For 8 crystals with the Heusler structure that contain tin, the net spin moment per atom and Fermi velocity were calculated with PBEsol. The calculations were performed with VASP 6.6.1, and the results are collected in the table.

```
crystal	net moment per atom (μB)	mean Fermi velocity (×10⁵ m/s)
MnPd2Sn	1.03	6.365
VCo2Sn	0.74	1.483
FeIr2Sn	0.90	1.734
VFe2Sn	0.22	1.430
VRh2Sn	0.62	1.771
MnRu2Sn	0.77	2.760
NiRh2Sn	0.24	1.869
EuAu2Sn	1.70	3.144
```

In general, a larger net spin moment per atom is accompanied by a higher Fermi velocity. This trend is not followed by VCo2Sn and NiRh2Sn. For VCo2Sn, the net spin moment per atom is 0.74 μB and the Fermi velocity is 1.483 ×10⁵ m/s, while for NiRh2Sn they are 0.24 μB and 1.869 ×10⁵ m/s. Thus the net spin moment per atom of VCo2Sn is larger, but its Fermi velocity is lower.